The table lists the lattice parameter b and volume per atom of 10 crystals of space group Cm that contain phosphorus, all calculated with revPBE+D3(BJ) in CP2K. Whether each of these crystals can actually be made is not settled by such calculations, and some are known only on paper.

```
crystal       b (Å)  volume per atom (Å³)
AlGaIn4As2P4  4.087                24.309
AlIn2AsP2     4.084                24.188
Ga2SbP        4.061                23.916
GaInP2        3.983                22.546
AlGa3In2P6    3.933                21.628
Ga2AsP        3.905                21.253
GaAlP2        3.829                19.858
Ge2SnPbAs2P2  3.749                20.944
GeSnAsP       3.739                20.442
Al6As2PN3     3.474                14.739
```

The lattice parameter b spans from 3.474 Å for Al6As2PN3 to 4.087 Å for AlGaIn4As2P4. In most pairs of crystals, the one with the larger volume per atom also has the larger lattice parameter b. Compare Ge2SnPbAs2P2 and GaAlP2: the volume per atom is 20.944 Å³ for Ge2SnPbAs2P2 and 19.858 Å³ for GaAlP2, while the lattice parameter b is 3.749 Å and 3.829 Å. Against the tendency, the lattice parameter b of Ge2SnPbAs2P2 is smaller. Crystals that contain indium (4 in the table) reach a mean lattice parameter b of 4.022 Å, compared with 3.793 Å for the rest.